# Survey of shear modulus, volume per atom and minimum optical phonon frequency across crystals that contain phosphorus

This table gives the shear modulus, volume per atom and minimum optical phonon frequency of 10 crystals that contain phosphorus. The values are results of calculations with PET-OMAD-S in UPET 0.3.1. The mean atomic mass in the table was not computed. It is fixed by the chemical formula.

| crystal | shear modulus (GPa) | volume per atom (Å³) | min. optical phonon at Γ (cm⁻¹) | mean atomic mass (u) |
|---|---|---|---|---|
| Ga7P3N4 (R3m) | 57 | 14.76 | 46.2 | 46 |
| Ta2NbMoP4 (Pmm2) | 111 | 15.10 | 110.8 | 84 |
| RuP4 (P2_1/c) | 97 | 15.17 | 178.3 | 45 |
| Zr4AuP (P4/mcc) | 32 | 19.30 | 57.5 | 99 |
| AlGa5In2P8 (P3m1) | 39 | 21.45 | 31.9 | 53 |
| AlGa2As2P (Imm2) | 38 | 21.88 | 71.8 | 58 |
| Al2InAsP2 (I-4m2) | 34 | 22.80 | 73.5 | 51 |
| Ga4SbAs2P (Pmm2) | 36 | 23.29 | 56.4 | 73 |
| In5Bi2AsP2 (Cm) | 20 | 30.34 | 28.1 | 113 |
| In3Sb2P (Imm2) | 21 | 31.18 | 38.8 | 103 |

The shear modulus reaches its maximum for Ta2NbMoP4 and its minimum for In5Bi2AsP2. The two values are 111 GPa and 20 GPa. The shear modulus and the volume per atom tend to move in opposite directions. Where the shear modulus is higher, the volume per atom is mostly smaller. AlGa2As2P is an exception. Its shear modulus is higher than that of Zr4AuP (38 GPa against 32 GPa). Yet its volume per atom, 21.88 Å³, is larger than that of Zr4AuP, 19.30 Å³. We may divide the table into two groups. The 4 crystals that contain indium have a mean shear modulus of 28 GPa. The others have one of 62 GPa.